### Point defects in crystals that contain titanium: density of states near the Fermi level, defect formation energy, outward shift of the neighbours and maximum shift of a host atom

VASP calculations at the PBE level gave the density of states near the Fermi level, defect formation energy, outward shift of the neighbours and maximum shift of a host atom of the 12 point defects in crystals that contain titanium listed here.

```
crystal   crystal structure                                                       defect  DOS within 0.4 eV of the Fermi level (states/eV per atom)  defect formation energy (eV)  mean outward shift of neighbours (Å)  max. shift of a host atom (Å)
TiTaNi4               F-43m                                 Ti vacancy, cell of 23 atoms                                                       1.12                           2.0                                -0.050                           0.33
Ti6Si2B               P-62m                  Ti vacancy (11-fold site), cell of 26 atoms                                                       0.90                           3.6                                -0.050                           0.19
Ti2N               P4_2/mnm                                 Ti vacancy, cell of 23 atoms                                                       0.63                           1.7                                 0.025                           0.11
TiNiSi2              P4/mmm                          Ni-on-Si antisite, cell of 32 atoms                                                       0.55                          -0.7                                -0.033                           0.21
ZrTiPTe2                  –  Te vacancy (next to 2 Ti and 1 Zr), sheet, cell of 19 atoms                                                       0.53                           1.8                                 0.127                           0.16
HfTiN                  Cmmm                          Ti-on-Hf antisite, cell of 24 atoms                                                       0.51                           0.1                                -0.051                           0.07
ZrTiSi4                F222   Si vacancy (next to 9 Si, 3 Ti and 2 Zr), cell of 35 atoms                                                       0.45                           2.1                                -0.064                           0.93
ZrHfTiN3               P3m1                          Ti-on-Hf antisite, cell of 24 atoms                                                       0.38                           0.2                                -0.017                           0.06
HfTi3CN3             P4/mmm            Hf-on-Ti antisite (next to 6 N), cell of 32 atoms                                                       0.38                          -0.2                                 0.024                           0.03
ZrTiN2                 R-3m                                 Ti vacancy, cell of 27 atoms                                                       0.30                           2.9                                 0.111                           0.12
Sc3TiN4               Pm-3m                   N vacancy (next to 6 Sc), cell of 31 atoms                                                       0.22                           3.7                                 0.064                           0.06
ZrTiC2                 R-3m                          Ti-on-Zr antisite, cell of 28 atoms                                                       0.17                           0.2                                -0.060                           0.06
```

The Ti vacancy in TiTaNi4 has the highest density of states near the Fermi level in the table (1.12 states/eV per atom), and the Ti-on-Zr antisite in ZrTiC2 has the lowest (0.17 states/eV per atom). Density of states near the Fermi level and maximum shift of a host atom mostly rise together here. Compare the Ti vacancy in Ti2N and the Si vacancy in ZrTiSi4: the density of states near the Fermi level is 0.63 states/eV per atom against 0.45 states/eV per atom, the maximum shift of a host atom 0.11 Å against 0.93 Å, so the Ti vacancy in Ti2N combines a higher density of states near the Fermi level with a maximum shift of a host atom that is smaller.